### Net spin moment per atom, ionisation energy and band gap of sheets that contain bromine

The net spin moment per atom, ionisation energy and band gap of 8 sheets that contain bromine in this table come from PBE calculations in VASP 6.6.1.

| crystal | net moment per atom (μB) | ionisation energy (eV) | band gap (eV) |
|---|---|---|---|
| LaGdBr6 | 0.9 | 7.62 | 2.424 |
| GdLuBr6 | 0.9 | 7.51 | 2.307 |
| CrBr3 | 0.8 | 6.30 | 1.542 |
| NiBr2 | 0.7 | 6.04 | 0.815 |
| VIBrO | 0.2 | 5.69 | 0.672 |
| CrBrO | 1.0 | 5.36 | 0.552 |
| CrFeBr6 | 0.3 | 6.51 | 0.539 |
| Cu2ReBr6 | 0.3 | 5.63 | 0.492 |

Band gap ranges from 0.492 eV for Cu2ReBr6 to 2.424 eV for LaGdBr6. A larger band gap is mostly found in crystals whose ionisation energy is higher. CrFeBr6 does not fit this trend. Its ionisation energy is higher than that of NiBr2 (6.51 eV against 6.04 eV), yet its band gap is smaller (0.539 eV against 0.815 eV).